**Computed band gap on the k-point mesh and maximum atomic spin moment for crystals of four elements**

Using VASP at the r2SCAN level, I obtained the band gap on the k-point mesh and maximum atomic spin moment of 12 crystals of four elements, as listed below. The structures used here had already been relaxed with PBE+U. A gap below 0.1 eV counts as zero. Some of these crystals exist only on paper, and calculations like mine do not show which of them can be made.

| crystal | gap on the k-point mesh (eV) | max. spin moment of an atom (μB) |
|---|---|---|
| BaYFe3O7 (Cmm2) | 2.0 | 3.9 |
| CsK2NiF6 (P-1) | 0.6 | 0.9 |
| Mg4ScCrO7 (P6_3/mmc) | 0.0 | 2.9 |
| Rb2V2Al2O7 (P1) | 1.2 | 1.8 |
| RbFeCu2O3 (Pnma) | 0.0 | 3.6 |
| MnCrSnO6 (P4_2nm) | 0.3 | 2.9 |
| Ti2CdFeO6 (Pmc2_1) | 0.4 | 3.7 |
| Na2Li2VO4 (Cmcm) | 0.7 | 0.9 |
| K2FeNiF6 (Pbam) | 0.7 | 3.6 |
| LiVOF2 (C2/c) | 0.9 | 1.9 |
| NiHg2OF4 (Cmc2_1) | 0.9 | 1.7 |
| SrMnSi3O9 (P-6c2) | 2.6 | 2.9 |

In this table I find no clear relation between the band gap on the k-point mesh and the maximum atomic spin moment.